**Calculated band gap and effective electron mass of sheets that contain chlorine**

This table covers 11 sheets that contain chlorine. For each, it gives the band gap and effective electron mass. We calculated them with r2SCAN+D3(BJ) in VASP.

| crystal | form | band gap (eV) | electron mass (mₑ) |
|---|---|---|---|
| AlCl3 | 4 layers | 6.0 | 1.08 |
| YCl3 | single layer | 5.6 | 1.69 |
| MgCd2Cl6 | 2 layers | 4.7 | 0.44 |
| ScCl3 | single layer | 4.4 | 2.25 |
| CdCl2 | 5 layers | 4.2 | 0.38 |
| ZnCdBr2Cl2 | single layer | 4.2 | 0.41 |
| Cd3Br4Cl2 | 2 layers | 3.9 | 0.36 |
| BiClO | 2 layers | 3.1 | 0.29 |
| Bi2BrClO2 | single layer | 3.0 | 0.27 |
| GaTeCl | 3 layers | 2.6 | 0.31 |
| BiTeCl | single layer | 2.1 | 0.16 |

Crystals with a larger band gap mostly have a larger effective electron mass as well. An exception is AlCl3. Its band gap of 6.0 eV is larger than the 4.4 eV of ScCl3. Its effective electron mass of 1.08 mₑ is smaller than the 2.25 mₑ of ScCl3. Of all crystals here, ScCl3 has the largest effective electron mass, with 2.25 mₑ. At the other end is BiTeCl, with 0.16 mₑ.